Crystals of space group P-6m2: densities

This table gives calculated values of the densities for 15 crystals of space group P-6m2, obtained with PBEsol in VASP 6.6.1. The mean atomic mass follows from the formula of each crystal and therefore does not depend on the calculations.

| crystal | density (g/cm³) | mean atomic mass (u) |
|---|---|---|
| Tl2BiN3 | 9.4 | 110 |
| TiSi2 | 4.0 | 35 |
| InSe | 5.5 | 97 |
| Mg2BeS3 | 2.5 | 26 |
| Zn2AsP3 | 5.1 | 50 |
| TiSi | 4.3 | 38 |
| Ga2SbP3 | 5.5 | 59 |
| Na | 1.1 | 23 |
| LiInPt | 11.1 | 106 |
| BaAlSi | 3.9 | 64 |
| K2AuH3 | 4.9 | 46 |
| Ni7Ge4 | 8.8 | 64 |
| Sr2ZnAs2 | 4.8 | 78 |
| Pd2TeS | 8.3 | 93 |
| NaRhTe | 6.0 | 84 |

As a rule, a higher mean atomic mass goes with a higher density, though not in every case. InSe and Ni7Ge4 run against this tendency. Although the mean atomic mass of InSe is higher, 97 u as against 64 u, its density (5.5 g/cm³) is lower than that of Ni7Ge4 (8.8 g/cm³).

Compared with Ni7Ge4, InSe has heavier atoms and nevertheless a lower density. This is explained by the volume per atom, which is 29.4 Å³ for InSe and 12.0 Å³ for Ni7Ge4. In the ratio of mass to volume, the volume difference dominates. Of the crystals listed, LiInPt has the highest density, 11.1 g/cm³, and Na has the lowest, 1.1 g/cm³.